The following table gives the calculated formation energies of 17 crystals that contain iridium. The calculations were carried out with PBE in CP2K. The mean atomic mass given in the table is not a result of the calculations but follows directly from the formula.

| crystal | mean atomic mass (u) | formation energy (eV/atom) |
|---|---|---|
| BaSrIrO4 (I4mm) | 68.74 | −1.91 |
| CdIr3N (Pm-3m) | 140.62 | 0.59 |
| NbIr (Pmma) | 142.56 | −0.47 |
| RhIr5 (Pmm2) | 177.34 | 0.07 |
| Sr2TiIrO6 (P4/mcc) | 51.13 | −2.39 |
| GaIr (CsCl type) | 130.97 | −0.32 |
| In6IrSn2O8 (Fm-3m) | 73.33 | −1.12 |
| Ba2IrBiO6 (Fm-3m) | 77.19 | −1.71 |
| Pt5IrSi5Ge (Pm) | 115.06 | −0.54 |
| Co2NiIrSi8 (R3m) | 49.45 | −0.40 |
| BaZrIr6Si4 (P6/mmm) | 124.52 | −0.57 |
| Pt7IrSi8 (Pm) | 111.40 | −0.68 |
| IrSn (P6/mmm) | 155.47 | −0.02 |
| Ti4Au3Ir (P4/mmm) | 121.82 | −0.46 |
| Pt2Ir2Si3Ge (Pm) | 116.44 | −0.63 |
| CoNiIr2Si4 (Pm) | 76.80 | −0.58 |
| PtIrO4 (Pmmm) | 75.22 | −0.63 |

In general, a higher formation energy is accompanied by a higher mean atomic mass, although the relation is not strict. An exception is provided by Co2NiIrSi8 and Pt7IrSi8. The formation energy is higher for Co2NiIrSi8, at −0.40 eV/atom compared with −0.68 eV/atom, yet the mean atomic mass of Co2NiIrSi8 is lower, at 49.45 u compared with 111.40 u. The formation energy ranges from −2.39 eV/atom for Sr2TiIrO6 to 0.59 eV/atom for CdIr3N.